Degree of spin polarisation near the Fermi level, lattice parameter a and density of states near the Fermi level of crystals of space group P-3m1 that contain tellurium

This table holds calculated degree of spin polarisation near the Fermi level, lattice parameter a and density of states near the Fermi level for 10 crystals of space group P-3m1 that contain tellurium. The method is PBE, and the program is VASP 6.6.1.

| crystal | degree of spin polarisation (%) | a (Å) | DOS within 0.2 eV of the Fermi level (states/eV per atom) |
|---|---|---|---|
| MnNiTe2 | 28 | 4.065 | 0.53 |
| Mn3HgTe4 | 33 | 4.095 | 0.48 |
| MnCuTe2 | 29 | 4.150 | 0.46 |
| CrGeTe2 | 86 | 4.161 | 0.36 |
| MnCrTe2 | 11 | 4.175 | 0.62 |
| Mn3CoTe4 | 26 | 4.182 | 0.77 |
| Mn3ZnTe4 | 2 | 4.214 | 0.60 |
| Mn3CdTe4 | 17 | 4.240 | 0.57 |
| MnCdTe2 | 12 | 4.241 | 0.31 |
| MnPtTe2 | 9 | 4.290 | 0.59 |

Crystals with a larger lattice parameter a mostly have a lower degree of spin polarisation near the Fermi level. Compare CrGeTe2 and MnNiTe2. The lattice parameter a of CrGeTe2 is larger, 4.161 Å against 4.065 Å, but its degree of spin polarisation near the Fermi level is higher: 86 % against 28 %. The same thing happens with Mn3CdTe4 and MnCrTe2. The lattice parameter a of Mn3CdTe4 is larger (4.240 Å against 4.175 Å), but its degree of spin polarisation near the Fermi level, 17 %, is higher than that of MnCrTe2, which is 11 %. Swapping one element for the next one down its group raises the degree of spin polarisation near the Fermi level each time: Mn3ZnTe4 2 %, Mn3CdTe4 17 %, Mn3HgTe4 33 %. The degree of spin polarisation near the Fermi level ranges from 2 % for Mn3ZnTe4 up to 86 % for CrGeTe2.